### Poisson's ratio, c-axis Drude plasma energy and Debye temperature of crystals that contain nitrogen

The table lists the Poisson's ratio, c-axis Drude plasma energy and Debye temperature of 8 crystals that contain nitrogen, calculated with r2SCAN in the unnamed code.

| crystal | structure | Poisson's ratio | c-axis Drude plasma energy (eV) | elastic Debye temperature (K) |
|---|---|---|---|---|
| Al3PN2 | P3m1 | 0.273 | 1.387 | 705.15 |
| Zr2TaC2N | P3m1 | 0.224 | 4.272 | 633.83 |
| ZrMoN2 | P-6m2 | 0.290 | 2.289 | 627.66 |
| Hf2NbCN2 | P3m1 | 0.227 | 5.277 | 574.15 |
| ZrMoN | P3m1 | 0.281 | 4.761 | 519.76 |
| TaVN | P3m1 | 0.288 | 5.627 | 495.14 |
| HfMoN | P3m1 | 0.273 | 4.826 | 457.11 |
| Mg2Ni3N | R-3m | 0.333 | 5.386 | 451.19 |

For most crystals in the table, a higher c-axis Drude plasma energy corresponds to a lower Debye temperature. The trend is broken by Zr2TaC2N and ZrMoN2. With 4.272 eV, Zr2TaC2N has a higher c-axis Drude plasma energy than ZrMoN2 with 2.289 eV, but the Debye temperature of Zr2TaC2N (633.83 K) is higher than that of ZrMoN2 (627.66 K).